Table of maximum atomic spin moment and work function for films with (001) faces

The maximum atomic spin moment and work function shown for these 15 films with (001) faces come from LDA calculations run in VASP 6.6.1.

```json
[
  {"crystal": "MnSi(001)", "crystal structure": "P2_13", "film": "6.7 Å", "max. spin moment of an atom (μB)": 2.39, "work function (eV)": 4.6},
  {"crystal": "MnMoO4(001)", "crystal structure": "P2/c", "film": "9.5 Å", "max. spin moment of an atom (μB)": 3.24, "work function (eV)": 5.3},
  {"crystal": "MnGe(001)", "crystal structure": "P2_13", "film": "9.2 Å", "max. spin moment of an atom (μB)": 2.56, "work function (eV)": 4.5},
  {"crystal": "NiWO4(001)", "crystal structure": "P2/c", "film": "9.7 Å", "max. spin moment of an atom (μB)": 1.41, "work function (eV)": 6.2},
  {"crystal": "Ti3Se2O4(001)", "crystal structure": "–", "film": "9 Å, Se at the surface", "max. spin moment of an atom (μB)": 0.32, "work function (eV)": 5.5},
  {"crystal": "FeB(001)", "crystal structure": "Pnma", "film": "3.9 Å", "max. spin moment of an atom (μB)": 2.12, "work function (eV)": 5.2},
  {"crystal": "GdLu2Sb3(001)", "crystal structure": "–", "film": "9 Å, Lu at the surface", "max. spin moment of an atom (μB)": 6.77, "work function (eV)": 4.3},
  {"crystal": "MnZnSe2(001)", "crystal structure": "–", "film": "10 Å, Zn at the surface", "max. spin moment of an atom (μB)": 3.66, "work function (eV)": 4.5},
  {"crystal": "GdSb(001)", "crystal structure": "–", "film": "9 Å, Gd at the surface", "max. spin moment of an atom (μB)": 6.78, "work function (eV)": 4.1},
  {"crystal": "Co3Cu2(001)", "crystal structure": "Immm", "film": "6.1 Å", "max. spin moment of an atom (μB)": 1.67, "work function (eV)": 4.6},
  {"crystal": "GdN(001)", "crystal structure": "–", "film": "12 Å, Gd at the surface", "max. spin moment of an atom (μB)": 6.81, "work function (eV)": 3.1},
  {"crystal": "MnSe(001)", "crystal structure": "rock salt", "film": "12.8 Å", "max. spin moment of an atom (μB)": 3.81, "work function (eV)": 4.4},
  {"crystal": "MnZnTe2(001)", "crystal structure": "Pnnm", "film": "8.3 Å", "max. spin moment of an atom (μB)": 3.70, "work function (eV)": 4.9},
  {"crystal": "CaGdGe2(001)", "crystal structure": "–", "film": "8 Å, Gd at the surface", "max. spin moment of an atom (μB)": 6.71, "work function (eV)": 3.4},
  {"crystal": "Gd3Y2N5(001)", "crystal structure": "–", "film": "12 Å, Y at the surface", "max. spin moment of an atom (μB)": 6.81, "work function (eV)": 3.3}
]
```

The maximum atomic spin moment mostly falls as the work function rises across the table. MnMoO4(001) has a larger work function than Co3Cu2(001) (5.3 eV against 4.6 eV). Its maximum atomic spin moment, at 3.24 μB, is nevertheless larger than the 1.67 μB of Co3Cu2(001). Crystals that contain gadolinium, 5 in number, average 6.78 μB in maximum atomic spin moment. The remaining ones average 2.49 μB.